We calculated the ionisation energy and minimum direct gap of 11 films that contain silicon with HSE06@PBE, running GPAW, and the values are set out in the table below. The calculations started from structures that had already been relaxed with PBE.

| crystal | crystal structure | film | ionisation energy (eV) | minimum direct gap (eV) |
|---|---|---|---|---|
| HfSiO4(100) | I-4m2 | 5.6 Å | 7.2 | 5.272 |
| SiO2(001) | P4_12_12 | 5.3 Å | 9.3 | 5.242 |
| Si2N2O(010) | Cmc2_1 | 5.5 Å | 7.3 | 4.162 |
| SiGeN2O(010) | Cc | 8.5 Å | 7.5 | 3.631 |
| SnSiO4(010) | Cmmm | 6.5 Å | 8.9 | 3.217 |
| Si3Ge2(100) | C2/m | 5.7 Å, H-capped | 5.3 | 2.301 |
| Si3Sn(100) | Fmm2 | 8.1 Å, H-capped | 5.0 | 1.812 |
| Si2Ge(100) | C2/m | 11.8 Å, H-capped | 4.9 | 1.592 |
| HfSiC2(10-10) | P6_3mc | 8.8 Å | 4.9 | 1.492 |
| Si3Pb2C5(100) | C2 | 3.7 Å | 4.4 | 1.067 |
| SiGe2(001) | Cmcm | 16.4 Å, H-capped | 4.5 | 0.817 |

As a tendency, the minimum direct gap increased along with the ionisation energy across the table. One exception was SnSiO4(010): its ionisation energy was higher than that of HfSiO4(100) (8.9 eV against 7.2 eV), yet its minimum direct gap, 3.217 eV, was smaller than the 5.272 eV of HfSiO4(100). The mean minimum direct gap was 4.305 eV for the 5 crystals that contain oxygen and 1.514 eV for the others. The values of the minimum direct gap spanned the range between SiGe2(001), with 0.817 eV, and HfSiO4(100), with 5.272 eV.